The table below gives the band gap, ionisation energy and electron affinity for 16 films that contain scandium. All values were obtained from PBE calculations carried out in VASP.

```
crystal	crystal structure	film	band gap (eV)	ionisation energy (eV)	electron affinity (eV)
Ba2ScTaS6(11-20)	R-3	7.1 Å	1.54	5.95	4.41
Sc2GeTe2Se2(100)	Imm2	5.7 Å	0.69	4.81	4.11
Sc2TaNbO8(010)	Cmmm	6.9 Å	3.01	7.02	4.01
ScCuS2(11-20)	P3m1	5.6 Å	0.96	4.96	4.00
LuScBiSb(11-20)	R3m	4.3 Å	0.50	4.39	3.90
ScGaO3(11-20)	R-3	5.2 Å	2.80	6.52	3.72
Sc5InN6(010)	Cmmm	13.7 Å	0.37	3.91	3.54
Sc5GaN6(100)	C2/m	13.5 Å	0.24	3.50	3.26
YSc2N3(010)	Immm	7.0 Å	0.20	3.33	3.13
Y2ScInN4(100)	I4/mmm	11.9 Å	0.34	3.46	3.12
Sc2AlN3(001)	C2/m	11.8 Å	0.82	3.61	2.79
MgScGaO4(11-20)	R3m	6.7 Å	3.09	5.86	2.77
Sc2BiN3(010)	Immm	9.6 Å	1.44	3.61	2.18
YSc2AlN4(010)	C2/m	6.4 Å	0.96	3.12	2.16
LaScO3(001)	Pnma	8.6 Å	3.49	5.40	1.90
Sc2Al5N7(11-20)	–	11 Å, Sc at the surface	2.03	3.76	1.73
```

In general, the band gap increases with the ionisation energy, so that a higher ionisation energy mostly goes along with a larger band gap. This trend is not without exceptions. Sc5InN6(010) has a higher ionisation energy than YSc2AlN4(010) (3.91 eV against 3.12 eV), yet its band gap is smaller (0.37 eV against 0.96 eV). Sc2GeTe2Se2(100) and Sc2BiN3(010) provide another counterexample, since Sc2GeTe2Se2(100) combines the higher ionisation energy of the two (4.81 eV vs. 3.61 eV) with a band gap that is smaller than that of Sc2BiN3(010) (0.69 eV vs. 1.44 eV). Of all entries, the band gap is largest for LaScO3(001), at 3.49 eV, and smallest for YSc2N3(010), at 0.20 eV.